Table of maximum atomic spin moment, volume per atom and formation energy for crystals of space group Cmcm

For 7 crystals of space group Cmcm, the maximum atomic spin moment, volume per atom and formation energy were calculated with PBE using VASP 6.6.1, and the results are collected in the table below. The densities here are likely to be slightly too low, since PBE usually gives volumes a little larger than measured.

```
crystal	max. spin moment of an atom (μB)	volume per atom (Å³)	formation energy (eV/atom)
La3NiGe6	0.0	22.83	-0.685
V3RhB3	0.0	10.04	-0.627
LuFe2SiC	0.0	12.71	-0.550
Cr3Co4B7	1.8	8.30	-0.304
Ta3Mn4C7	2.0	9.77	0.195
Mn5Fe5Si2C2	2.3	10.30	-0.161
Ba2MgFe4Sn4	2.4	24.23	-0.174
```

There is a broad tendency for a larger maximum atomic spin moment to go with a higher formation energy. Ba2MgFe4Sn4 and Ta3Mn4C7 go against this tendency. Ba2MgFe4Sn4 has the larger maximum atomic spin moment (2.4 μB against 2.0 μB), yet its formation energy is lower (-0.174 eV/atom against 0.195 eV/atom).